# Maximum atomic spin moment and gap between filled and empty levels calculated for antimony-doped crystals that contain oxygen

Listed below are the maximum atomic spin moment and gap between filled and empty levels of 8 antimony-doped crystals that contain oxygen. The values were calculated with GPAW 26.7.0 at the PBEsol level.

| crystal | crystal structure | defect | max. spin moment of an atom (μB) | gap between filled and empty levels (eV) |
|---|---|---|---|---|
| ZrMn2SnO6 | R3 | Sb-doped, cell of 40 atoms | 4.2 | 0.00 |
| SnSiO4 | I-4 | Sb-doped, cell of 30 atoms | 0.1 | 0.00 |
| MgTiB2O6 | R-3 | Sb-doped, cell of 40 atoms | 0.3 | 0.03 |
| TiSnO4 | F-43m | Sb-doped, cell of 24 atoms | 0.2 | 0.05 |
| SiGeO4 | C222_1 | Sb-doped, cell of 24 atoms | 0.2 | 0.44 |
| ZrHfTi2O8 | Pm | Sb-doped, cell of 24 atoms | 0.2 | 0.45 |
| HfTiO4 | Pmn2_1 | Sb-doped, cell of 24 atoms | 0.2 | 0.46 |
| SiO2 | P4_12_12 | Sb-doped, cell of 24 atoms | 0.2 | 0.60 |

Within this table, the maximum atomic spin moment shows no systematic dependence on the gap between filled and empty levels.